This table covers 10 crystals that contain arsenic. For each one it gives the volume per atom and shear modulus. We calculated these with PBEsol, using GPAW.

\begin{tabular}{lrrr}
\hline
crystal & structure & volume per atom (Å³) & shear modulus (GPa) \\
\hline
K2NiAs2 & Cmcm & 25.669 & 13.2 \\
GaInBiAs & Pmm2 & 29.766 & 21.5 \\
CdSnAs2 & P-4m2 & 27.844 & 21.8 \\
AlIn3As4 & Pmm2 & 26.635 & 29.7 \\
AlGaSbAs & R3m & 25.761 & 34.8 \\
AlGa5As6 & P31m & 22.999 & 40.4 \\
GaAlAs2 & P-4m2 & 22.994 & 40.6 \\
ScAlAs2 & P4/mmm & 19.286 & 44.4 \\
NiAs & NiAs type & 13.924 & 52.0 \\
TaNbAsP & Imm2 & 16.295 & 110.2 \\
\hline
\end{tabular}

The highest shear modulus belongs to TaNbAsP, with 110.2 GPa. The lowest shear modulus belongs to K2NiAs2, with 13.2 GPa. There is a trend in the table. Crystals with a larger volume per atom tend to have a lower shear modulus. CdSnAs2 and K2NiAs2 go against this trend. The volume per atom of CdSnAs2 is larger (27.844 Å³ against 25.669 Å³). But its shear modulus is higher (21.8 GPa against 13.2 GPa).